**Calculated effective electron mass and minimum direct gap for crystals of space group R-3**

We calculated the effective electron mass and minimum direct gap of 9 crystals of space group R-3 with LDA. The calculations were run in VASP 6.6.1, and the results are collected in the table below. All structures were first relaxed with PBEsol. Only then were the listed properties calculated, with a different method. The mean atomic mass is not a result of the calculations. It follows directly from the chemical formula.

```
crystal     electron mass (mₑ)  mean atomic mass (u)  minimum direct gap (eV)
Ba2Hf7S16                 1.64                 81.48                      1.7
MgHfF6                    0.61                 39.60                      7.3
TaNbAg2O6                 0.44                 58.56                      1.5
In6WO12                   0.25                 56.04                      2.1
Cu2WSnO6                  0.91                 52.56                      0.7
Ba2Hf7Se16                0.97                111.51                      1.3
HfCu2WO6                  0.54                 58.54                      0.6
LiNbCl6                   1.39                 39.07                      2.1
Li2TaNbO6                 0.60                 38.37                      2.9
```

The effective electron mass ranges from 0.25 mₑ for In6WO12 to 1.64 mₑ for Ba2Hf7S16. Knowing the mean atomic mass of a crystal here tells one little about its effective electron mass. The 5 crystals that contain oxygen have a mean effective electron mass of 0.55 mₑ. For the others the mean is 1.15 mₑ. MgHfF6 and LiNbCl6 have nearly the same mean atomic mass (39.60 u and 39.07 u), but clearly different effective electron masses: 0.61 mₑ and 1.39 mₑ.